Here are outward shift of the neighbours and maximum shift of a host atom for 9 zirconium vacancies in crystals that contain hafnium. All values come from PET-MAD-S 1.6 calculations run in UPET 0.3.1.

```
crystal     crystal structure                                                                  defect  mean outward shift of neighbours (Å)  max. shift of a host atom (Å)
Zr2HfTaS8                   –                       Zr vacancy (site 1 of 2), sheet, cell of 23 atoms                                 0.102                           0.17
ZrHf2C2N                 P3m1  Zr vacancy, +2.4% biaxial strain in the (0001) plane, cell of 23 atoms                                 0.109                           0.14
Zr2HfCN2                 P3m1                      Zr vacancy (next to 3 C and 3 N), cell of 23 atoms                                 0.085                           0.13
ZrHfTiN3                 I4mm                                            Zr vacancy, cell of 29 atoms                                 0.070                           0.13
ZrHfN2                  P-6m2                                            Zr vacancy, cell of 35 atoms                                 0.098                           0.11
Zr3HfC4                 Pm-3m                                            Zr vacancy, cell of 31 atoms                                 0.097                           0.10
ZrHfC2                   Pmmn                                            Zr vacancy, cell of 31 atoms                                 0.092                           0.10
Zr3HfSi4S4               I4mm                              Zr vacancy (site 2 of 2), cell of 23 atoms                                -0.012                           0.09
ZrHf                     R-3m                                            Zr vacancy, cell of 31 atoms                                 0.002                           0.02
```

There is a general tendency for a larger maximum shift of a host atom to come with a larger outward shift of the neighbours. The Zr vacancy in ZrHfTiN3 and the Zr vacancy in Zr3HfC4 don't fit this. The maximum shift of a host atom of the Zr vacancy in ZrHfTiN3 is larger (0.13 Å vs. 0.10 Å), but its outward shift of the neighbours of 0.070 Å is smaller than the 0.097 Å of the Zr vacancy in Zr3HfC4. Of all crystals in the table, the Zr vacancy in Zr2HfTaS8 has the largest maximum shift of a host atom (0.17 Å) and the Zr vacancy in ZrHf the smallest maximum shift of a host atom (0.02 Å).